# Calculated transverse speed of sound and Young's modulus of crystals of four elements

Below, 14 crystals of four elements are compared by their transverse speed of sound and Young's modulus. Every entry is a calculated result, obtained with HISS in the unnamed plane-wave code.

| crystal | structure | transverse speed of sound (km/s) | Young's modulus (GPa) |
|---|---|---|---|
| Mg2AlAgSe4 | I-42m | 2.155 | 51.02 |
| SrCaGe2O6 | Pmma | 4.958 | 353.91 |
| TiMnIrGe | F-43m | 3.614 | 379.91 |
| HfVSn2O8 | Immm | 4.000 | 299.52 |
| Zn2SiSnO6 | R3 | 4.335 | 314.10 |
| Al3BAs2P2 | Fmm2 | 4.421 | 161.31 |
| MgCu2SiSe4 | I-42m | 2.409 | 71.28 |
| Nb3V3CoRh | R3 | 3.474 | 266.26 |
| LuScV2O8 | I-4m2 | 3.399 | 158.81 |
| ZrTa2SiC4 | P3m1 | 2.939 | 189.30 |
| Ti4NiPt3Ge4 | P-43m | 2.942 | 212.77 |
| GdYSc2O6 | Pmn2_1 | 4.027 | 243.12 |
| MgAg2SiSe4 | I-42m | 1.888 | 46.64 |
| ZrMnIrGe | F-43m | 3.196 | 301.28 |

- A higher transverse speed of sound usually goes together with a higher Young's modulus in this table.
- The tendency does not hold for Al3BAs2P2 and ZrMnIrGe. Of the two, Al3BAs2P2 has the higher transverse speed of sound, at 4.421 km/s compared with 3.196 km/s. Its Young's modulus, however, is lower: 161.31 GPa compared with 301.28 GPa.
- Averaged over the 3 crystals that contain selenium, the Young's modulus is 56.31 GPa. The remaining crystals average 261.84 GPa.
- Zn2SiSnO6 and Al3BAs2P2 have nearly the same transverse speed of sound, at 4.335 km/s and 4.421 km/s. Their Young's moduli, however, differ clearly: 314.10 GPa and 161.31 GPa.